# Birefringence, refractive index, elastic constant C33 and shear modulus of crystals that contain oxygen

We report the birefringence, refractive index, elastic constant C33 and shear modulus of 8 crystals that contain oxygen. The values were obtained from r2SCAN calculations in the unnamed code.

| crystal | birefringence, extraordinary less ordinary index | long-wavelength refractive index | C33 (GPa) | shear modulus (GPa) |
|---|---|---|---|---|
| SiO2 (P3_221) | 0.009 | 1.543 | 106.47 | 44 |
| La2O3 (P-3m1) | −0.028 | 2.110 | 133.80 | 43 |
| Y3AlO6 (R3) | −0.052 | 1.966 | 183.27 | 73 |
| YCuO2 (R-3m) | −0.157 | 2.152 | 287.91 | 37 |
| Li2TaNbO6 (R-3) | 0.092 | 2.300 | 301.00 | 107 |
| MgGeO3 (R-3) | −0.081 | 1.838 | 313.91 | 108 |
| AlBO3 (R-3c) | −0.073 | 1.743 | 354.07 | 153 |
| ZrO2 (P4_2/mnm) | 0.130 | 2.161 | 467.57 | 99 |

On the whole, the shear modulus and the elastic constant C33 rise together, with a higher shear modulus mostly matching a higher elastic constant C33. The tendency does not hold for SiO2 and YCuO2. Although SiO2 has a higher shear modulus, 44 GPa compared with 37 GPa, its elastic constant C33 of 106.47 GPa is lower than the 287.91 GPa of YCuO2. Of all crystals listed, AlBO3 has the highest shear modulus (153 GPa), while YCuO2 has the lowest shear modulus (37 GPa).